The table lists the calculated mean nearest-neighbour distance and minimum direct gap of 17 crystals that contain silicon, obtained with LDA in GPAW. Unlike the other columns, the mean atomic mass follows directly from the formula.

| crystal | structure | mean nearest-neighbour distance (Å) | minimum direct gap (eV) | mean atomic mass (u) |
|---|---|---|---|---|
| Si2CO6 | C2 | 1.481 | 6.427 | 18.2 |
| SiO2 | P4_2/mnm | 1.763 | 5.569 | 20.0 |
| TiSiO4 | Cmmm | 1.816 | 1.061 | 23.3 |
| Si7Ge | Amm2 | 2.344 | 0.507 | 33.7 |
| SiGe2C3 | P3m1 | 1.799 | 2.198 | 34.9 |
| SnSiO4 | I-4 | 1.678 | 3.658 | 35.1 |
| Si2Ge | Imm2 | 2.355 | 0.926 | 42.9 |
| TiNiSi | half-Heusler | 2.368 | 1.246 | 44.9 |
| ZrHfIn4Si2O14 | Cm | 1.822 | 2.869 | 45.9 |
| Ba2HfSi2O8 | P4bm | 1.819 | 4.413 | 49.0 |
| Hf4TiSi2SnO16 | P-4m2 | 1.796 | 3.769 | 49.7 |
| SiGe | zinc blende | 2.387 | 1.676 | 50.4 |
| SiGePb2O8 | C2/m | 1.867 | 0.262 | 53.6 |
| SiGe3 | P-4m2 | 2.403 | 0.552 | 61.5 |
| SiPbC2 | P3m1 | 1.988 | 0.528 | 64.8 |
| SiGe9 | R3m | 2.420 | 0.195 | 68.2 |
| TaCoSi | half-Heusler | 2.397 | 1.578 | 89.3 |

The mean nearest-neighbour distance ranges from 1.481 Å for Si2CO6 to 2.420 Å for SiGe9. As a tendency, a smaller minimum direct gap is found together with a larger mean nearest-neighbour distance. TaCoSi runs against this tendency: its mean nearest-neighbour distance is larger than that of SiGePb2O8 (2.397 Å vs. 1.867 Å), but its minimum direct gap is larger (1.578 eV vs. 0.262 eV). Likewise, SiGe has a larger mean nearest-neighbour distance than SiPbC2 (2.387 Å vs. 1.988 Å) but a larger minimum direct gap (1.676 eV vs. 0.528 eV). For TiSiO4 and Hf4TiSi2SnO16, the mean nearest-neighbour distance is almost the same (1.816 Å, 1.796 Å), while the minimum direct gap differs clearly (1.061 eV, 3.769 eV).